For 13 films that contain antimony, the table gives the ionisation energy, electron affinity, surface energy and minimum direct gap as calculated with LDA in Quantum ESPRESSO.

```
crystal          crystal structure    film  ionisation energy (eV)  electron affinity (eV)  surface energy (J/m²)  minimum direct gap (eV)
LiZnSb(11-20)               P6_3mc   6.5 Å                    4.63                   4.353                  0.614                     0.75
CdSb(010)                     Pbca   8.2 Å                    4.67                   4.124                  0.463                     0.88
InSb(10-10)               wurtzite  11.8 Å                    4.70                   4.178                  0.441                     0.52
In2SbAs(11-20)                 R3m   8.8 Å                    4.89                   4.187                  0.522                     0.70
In5SbAs2P2(100)              I-4m2   4.3 Å                    4.96                   3.938                  0.551                     1.03
GaInSb2(11-20)                 R3m   4.4 Å                    5.01                   4.036                  0.472                     1.26
Ga3SbAsP(11-20)               P3m1   8.0 Å                    5.05                   4.284                  0.679                     1.18
GaInSbAs(11-20)               P3m1   8.5 Å                    5.05                   4.092                  0.388                     0.97
Sb4Te3S3(010)                 C2/m   8.1 Å                    5.07                   4.320                  0.401                     0.81
Al2SbAs(11-20)                 R3m  14.6 Å                    5.10                   4.659                  0.722                     0.96
B3SbAsP(11-20)                P3m1   6.8 Å                    5.30                   5.049                  1.523                     0.48
AlGaSbAs(11-20)                R3m   4.1 Å                    5.36                   3.945                  0.612                     1.50
In2SbP(11-20)                 P3m1   4.3 Å                    5.41                   3.921                  0.450                     1.49
```

The minimum direct gap ranges from 0.48 eV for B3SbAsP(11-20) to 1.50 eV for AlGaSbAs(11-20). The crystals with a larger minimum direct gap mostly have a smaller electron affinity. One exception is Al2SbAs(11-20), whose minimum direct gap (0.96 eV) is larger than that of InSb(10-10) (0.52 eV) while its electron affinity (4.659 eV) is larger than that of InSb(10-10) (4.178 eV). Ga3SbAsP(11-20) is a further exception: its minimum direct gap is larger than that of CdSb(010) (1.18 eV vs. 0.88 eV), yet its electron affinity is larger than that of CdSb(010) (4.284 eV vs. 4.124 eV).